## Point defects in crystals that contain aluminium: calculated outward shift of the neighbours, maximum atomic spin moment and defect formation energy

This table gathers calculated values of outward shift of the neighbours, maximum atomic spin moment and defect formation energy for 13 point defects in crystals that contain aluminium. The calculations used PBEsol and were run in VASP 6.6.1.

| crystal | crystal structure | defect | mean outward shift of neighbours (Å) | max. spin moment of an atom (μB) | defect formation energy (eV) |
|---|---|---|---|---|---|
| SrAl4O7 | C2/c | Al vacancy (site 2 of 2), cell of 23 atoms | 0.2 | 0.61 | 13.1 |
| Sc2AlGaO6 | R3 | Sc vacancy (site 2 of 2), cell of 39 atoms | 0.2 | 0.33 | 12.7 |
| Al3GaO6 | R3 | Al vacancy (site 1 of 3), cell of 39 atoms | 0.2 | 0.34 | 12.2 |
| Al5GaN6 | P3m1 | Al vacancy (site 4 of 5), cell of 47 atoms | 0.2 | 0.46 | 9.4 |
| Sc5Al3N8 | Cmm2 | Sc vacancy (site 3 of 4), cell of 31 atoms | 0.1 | 0.12 | 9.2 |
| ScAl2InN4 | P2/m | Sc vacancy, cell of 31 atoms | 0.1 | 0.10 | 8.2 |
| La3Al3N2O6 | Cm | Al vacancy (3-fold site), cell of 27 atoms | 0.1 | 0.26 | 7.8 |
| Al2GaN3 | Cm | N vacancy (site 2 of 6), cell of 35 atoms | 0.0 | 0.05 | 6.1 |
| ScAl2N3 | Cm | N vacancy (site 1 of 6), cell of 35 atoms | -0.1 | 0.15 | 4.3 |
| GaAlP2 | R3m | P vacancy (next to 3 Al and 1 Ga), cell of 27 atoms | -0.2 | 0.18 | 4.0 |
| Al4AsP3 | Cm | As vacancy, cell of 31 atoms | -0.3 | 0.04 | 3.8 |
| ScAl3Ga4N8 | Pm | N vacancy (site 1 of 8), cell of 31 atoms | -0.1 | 0.12 | 3.1 |
| MgAlGaO4 | R3m | Mg-on-Al antisite, cell of 28 atoms | 0.1 | 0.10 | 2.5 |

Crystals with a larger maximum atomic spin moment tend to have a higher defect formation energy as well. Compare the P vacancy in GaAlP2 and the Sc vacancy in ScAl2InN4: the maximum atomic spin moment is larger for the P vacancy in GaAlP2 (0.18 μB against 0.10 μB), while the defect formation energy of the P vacancy in GaAlP2 is lower (4.0 eV against 8.2 eV). In this set, the maximum atomic spin moment spans 0.04 μB (the As vacancy in Al4AsP3) to 0.61 μB (the Al vacancy in SrAl4O7). For the 5 crystals that contain oxygen, the maximum atomic spin moment averages 0.33 μB. The other crystals average 0.15 μB.